Below are the calculated density of states near the Fermi level and formation energy of 11 crystals of three elements. All values come from AM05 calculations in Quantum ESPRESSO.

```json
[
  {"crystal": "Zn4TeSe3", "structure": "Pm-3m", "DOS within 0.2 eV of the Fermi level (states/eV per atom)": 0.38, "formation energy (eV/atom)": -0.302},
  {"crystal": "KPdF3", "structure": "cubic perovskite", "DOS within 0.2 eV of the Fermi level (states/eV per atom)": 0.26, "formation energy (eV/atom)": -1.741},
  {"crystal": "NbVN2", "structure": "P-6m2", "DOS within 0.2 eV of the Fermi level (states/eV per atom)": 0.15, "formation energy (eV/atom)": -1.216},
  {"crystal": "NbVC", "structure": "P3m1", "DOS within 0.2 eV of the Fermi level (states/eV per atom)": 0.59, "formation energy (eV/atom)": -0.483},
  {"crystal": "Nb3MoN4", "structure": "P-6m2", "DOS within 0.2 eV of the Fermi level (states/eV per atom)": 0.27, "formation energy (eV/atom)": -0.984},
  {"crystal": "InAuO", "structure": "P4/mmm", "DOS within 0.2 eV of the Fermi level (states/eV per atom)": 0.32, "formation energy (eV/atom)": 0.077},
  {"crystal": "ScNbC2", "structure": "R-3m", "DOS within 0.2 eV of the Fermi level (states/eV per atom)": 0.16, "formation energy (eV/atom)": -0.666},
  {"crystal": "Zr2RuSi", "structure": "P6_3/mmc", "DOS within 0.2 eV of the Fermi level (states/eV per atom)": 0.75, "formation energy (eV/atom)": -0.262},
  {"crystal": "CaCdPd2", "structure": "Heusler", "DOS within 0.2 eV of the Fermi level (states/eV per atom)": 0.44, "formation energy (eV/atom)": -0.508},
  {"crystal": "Nb3VN4", "structure": "P-6m2", "DOS within 0.2 eV of the Fermi level (states/eV per atom)": 0.27, "formation energy (eV/atom)": -1.194},
  {"crystal": "NbMn2Al", "structure": "Heusler", "DOS within 0.2 eV of the Fermi level (states/eV per atom)": 0.78, "formation energy (eV/atom)": -0.266}
]
```

Among these crystals, the formation energy is highest for InAuO, at 0.077 eV/atom, and lowest for KPdF3, at -1.741 eV/atom. The formation energy and the density of states near the Fermi level tend to rise together: a higher formation energy usually comes with a higher density of states near the Fermi level.

InAuO does not follow this tendency: its formation energy is higher than that of NbVC (0.077 eV/atom compared with -0.483 eV/atom), yet its density of states near the Fermi level is lower (0.32 states/eV per atom compared with 0.59 states/eV per atom). Of the crystals in the table, 3 contain nitrogen. Their mean formation energy is -1.131 eV/atom, while the others average -0.519 eV/atom.